Table of defect formation energy and outward shift of the neighbours for point defects in crystals that contain gallium

Calculations with PET-OMat-S in UPET give the defect formation energy and outward shift of the neighbours of the 17 point defects in crystals that contain gallium shown in the table.

| crystal | crystal structure | defect | defect formation energy (eV) | mean outward shift of neighbours (Å) |
|---|---|---|---|---|
| TiGa3 | I4/mmm | Ti-on-Ga antisite (site 2 of 2), cell of 36 atoms | -0.606 | 0.00 |
| Ga2InSb3 | Cm | In-on-Ga antisite (site 2 of 4), cell of 24 atoms | 0.124 | 0.11 |
| Ga5Sb2As3 | Cm | Sb-on-As antisite (site 1 of 3), cell of 30 atoms | 0.411 | 0.13 |
| AlGaInP3 | P3m1 | In-on-Al antisite, cell of 24 atoms | 0.799 | 0.13 |
| ZnGa2O4 | spinel | Ga-on-Zn antisite, cell of 28 atoms | 0.912 | -0.05 |
| AlGa2Sb3 | P3m1 | Ga-on-Sb antisite (site 1 of 6), cell of 36 atoms | 0.990 | -0.16 |
| Ga2In2SbP3 | Cmm2 | Ga-on-Sb antisite, cell of 32 atoms | 1.119 | -0.14 |
| GaAuGeSe4 | I-4 | Se vacancy, cell of 34 atoms | 1.282 | 0.42 |
| Ga2PN | P3m1 | P vacancy (site 1 of 3), cell of 35 atoms | 1.351 | -0.22 |
| AlGa2InAs4 | P3m1 | As-on-Ga antisite (site 2 of 2), cell of 32 atoms | 1.638 | 0.10 |
| GaBAsP | R3m | B-on-As antisite, −1.2% biaxial strain in the (0001) plane, cell of 28 atoms | 2.054 | -0.31 |
| Ga4As3P | R3m | P vacancy, cell of 31 atoms | 2.961 | -0.12 |
| Al2GaAs3 | P3m1 | As vacancy (next to 1 Al and 3 Ga), cell of 23 atoms | 3.062 | -0.14 |
| AlGaIn2N4 | P3m1 | N vacancy (next to 3 Al and 1 Ga), cell of 31 atoms | 3.560 | 0.05 |
| Al4GaP5 | Imm2 | P vacancy (next to 3 Al and 1 Ga), cell of 29 atoms | 3.672 | -0.11 |
| Ga3NO3 | R-3m | Ga vacancy (next to 6 O), cell of 27 atoms | 7.079 | 0.18 |
| LaGaO3 | R-3c | La vacancy, cell of 29 atoms | 12.134 | 0.22 |

Knowing the outward shift of the neighbours of a crystal in this table says little about its defect formation energy. Split the table into the 3 crystals that contain oxygen and the rest. The mean defect formation energy is 6.708 eV for the first group and 1.601 eV for the second. At one end of the defect formation energy range stands the La vacancy in LaGaO3 with 12.134 eV. At the other end stands the Ti-on-Ga antisite in TiGa3 with -0.606 eV.

Only neutral defects are considered, and the reference for exchanged atoms is the pure elements.